**Crystals of space group P3m1: density and mean nearest-neighbour distance**

For 16 crystals of space group P3m1, the table gives density and mean nearest-neighbour distance. The values come from PBE+D3(BJ) calculations that I run in CP2K. The mean atomic mass is not a calculated result. It follows from the formula alone.

\begin{tabular}{lrrr}
\hline
crystal & density (g/cm³) & mean nearest-neighbour distance (Å) & mean atomic mass (u) \\
\hline
LiBS2 & 2.3 & 1.9572 & 20 \\
Al2PN & 2.8 & 2.0400 & 25 \\
LiBSe2 & 4.1 & 2.0962 & 44 \\
GaAgSeS & 5.0 & 2.4353 & 72 \\
ZnCd2SeS2 & 4.9 & 2.4613 & 72 \\
Sn4Se3S5 & 5.1 & 2.6478 & 73 \\
GaIn2AsP2 & 4.8 & 2.4796 & 73 \\
GaSb2AsP2 & 4.5 & 2.5253 & 75 \\
ZnCd2HgS4 & 5.3 & 2.4706 & 77 \\
In3AsP2 & 5.0 & 2.5728 & 80 \\
Al2GaSb3 & 4.6 & 2.6671 & 81 \\
ZnSnAs2 & 5.4 & 2.5221 & 83 \\
GaInAs2 & 5.4 & 2.5194 & 84 \\
In4Sb3N & 5.8 & 2.5972 & 105 \\
In4Sb3P & 5.4 & 2.7342 & 107 \\
In4Sb3As & 5.5 & 2.7702 & 112 \\
\hline
\end{tabular}

In4Sb3As has the largest mean nearest-neighbour distance in the table, 2.7702 Å, and LiBS2 the smallest, 1.9572 Å. I see a tendency for the mean atomic mass to be higher in crystals whose mean nearest-neighbour distance is larger. Compare Sn4Se3S5 with GaInAs2. The mean nearest-neighbour distance is 2.6478 Å for Sn4Se3S5 and 2.5194 Å for GaInAs2. The mean atomic mass is 73 u and 84 u. So Sn4Se3S5 has the larger mean nearest-neighbour distance and yet the lower mean atomic mass. With one element going down a group (In4Sb3N 2.5972 Å, In4Sb3P 2.7342 Å, In4Sb3As 2.7702 Å), the mean nearest-neighbour distance rises step by step.